### Point defects in crystals that contain nitrogen: distance to the site's neighbours and change in volume per atom

The table below lists the distance to the site's neighbours and change in volume per atom of 9 point defects in crystals that contain nitrogen, all calculated with PBEsol in VASP.

| crystal | crystal structure | defect | mean distance to neighbours (Å) | change in volume (%) |
|---|---|---|---|---|
| Y2ScInN4 | R3m | 6.25% C | 2.3591 | 0.7 |
| In4PN3 | Pmm2 | 6.25% Hg | 2.3295 | 0.6 |
| Mg2SiGeN4 | Pc | 12.5% S | 2.2917 | 9.1 |
| YSc2Al2N5 | R-3m | 20% C | 2.2428 | 2.7 |
| ZrHfN2 | P-3m1 | Mo-doped, cell of 32 atoms | 2.2232 | -1.0 |
| AlIn3AsN3 | Pm | 8.33% Sn, +2.4% biaxial strain in the (100) plane | 2.1463 | 0.5 |
| YGa3In2N6 | P3m1 | 16.7% C | 2.1317 | 1.1 |
| ScAlGa2N4 | P-42m | 12.5% C | 2.0204 | 1.5 |
| Si2N2O | Cmc2_1 | 25% Ga | 1.8794 | 6.6 |

- For change in volume per atom, the extremes are Mg2SiGeN4 with 12.5% S (9.1 %), with the largest value, and Mo-doped ZrHfN2 (-1.0 %), with the smallest value.
- There is no obvious link between change in volume per atom and distance to the site's neighbours among these crystals.
- The 4 crystals that contain indium have a mean change in volume per atom of 0.7 %. The rest average 3.8 %.